**Crystals of space group P4/nmm: density, elastic constant C33 and elastic constant C13**

For each of 10 crystals of space group P4/nmm, the table gives density, elastic constant C33 and elastic constant C13. These are SevenNet-l3i5 results obtained with SevenNet 0.13.0.

```json
[
  {"crystal": "ThTeO", "density (g/cm³)": 9.4, "C33 (GPa)": 63.32, "C13 (GPa)": 58.32},
  {"crystal": "SrZn2Ga2", "density (g/cm³)": 5.7, "C33 (GPa)": 81.23, "C13 (GPa)": 41.79},
  {"crystal": "SrSbP", "density (g/cm³)": 4.6, "C33 (GPa)": 97.44, "C13 (GPa)": 15.77},
  {"crystal": "SrAlP", "density (g/cm³)": 3.0, "C33 (GPa)": 107.17, "C13 (GPa)": 14.65},
  {"crystal": "ThPTe", "density (g/cm³)": 8.2, "C33 (GPa)": 110.24, "C13 (GPa)": 59.36},
  {"crystal": "ThSeO", "density (g/cm³)": 9.4, "C33 (GPa)": 120.66, "C13 (GPa)": 85.18},
  {"crystal": "ZrAgSiAs", "density (g/cm³)": 7.0, "C33 (GPa)": 147.85, "C13 (GPa)": 77.62},
  {"crystal": "ThSO", "density (g/cm³)": 8.6, "C33 (GPa)": 177.70, "C13 (GPa)": 90.02},
  {"crystal": "IrOsGe", "density (g/cm³)": 16.4, "C33 (GPa)": 382.22, "C13 (GPa)": 180.50},
  {"crystal": "ZrTiC2", "density (g/cm³)": 5.8, "C33 (GPa)": 485.94, "C13 (GPa)": 84.52}
]
```

Crystals with a higher density mostly have a higher elastic constant C13 as well. Against the tendency: density 9.4 g/cm³ for ThTeO and 5.8 g/cm³ for ZrTiC2, elastic constant C13 58.32 GPa and 84.52 GPa. The elastic constant C13 of ThTeO is thus lower despite its higher density.